The table below lists the Poisson's ratio and Young's modulus of 11 crystals that contain carbon. All values were calculated with PET-OMat-S in UPET.

```
crystal    structure  Poisson's ratio  Young's modulus (GPa)
NbW3C2N2        Pmm2             0.23                    576
Ta2NbCN2        P3m1             0.24                    478
ZrTa3C4         C2/m             0.23                    457
Hf2TiCN2        P3m1             0.22                    395
Ta5CrC3N3       Imm2             0.28                    390
TaNbV2CN3       P4mm             0.32                    308
TaCrC2           P-6             0.35                    270
Ge5C3           P3m1             0.29                    139
Si4Ge3C        P-43m             0.27                    128
Hf2Ti4CN       P-3m1             0.34                    123
Fe3GeC2     P6_3/mmc             0.40                    105
```

The table shows a tendency for the Young's modulus to decrease as the Poisson's ratio increases, such that crystals with a higher Poisson's ratio mostly have a lower Young's modulus. A counterexample is provided by TaNbV2CN3 and Si4Ge3C. With a Poisson's ratio of 0.32, TaNbV2CN3 exceeds the 0.27 of Si4Ge3C in this respect, yet its Young's modulus is higher: 308 GPa, as opposed to 128 GPa for Si4Ge3C.

Of all the entries, NbW3C2N2 shows the highest Young's modulus (576 GPa), while Fe3GeC2 shows the lowest Young's modulus (105 GPa). Among the crystals in the table, 3 contain germanium. Their mean Young's modulus is 124 GPa, compared with 375 GPa for the remainder.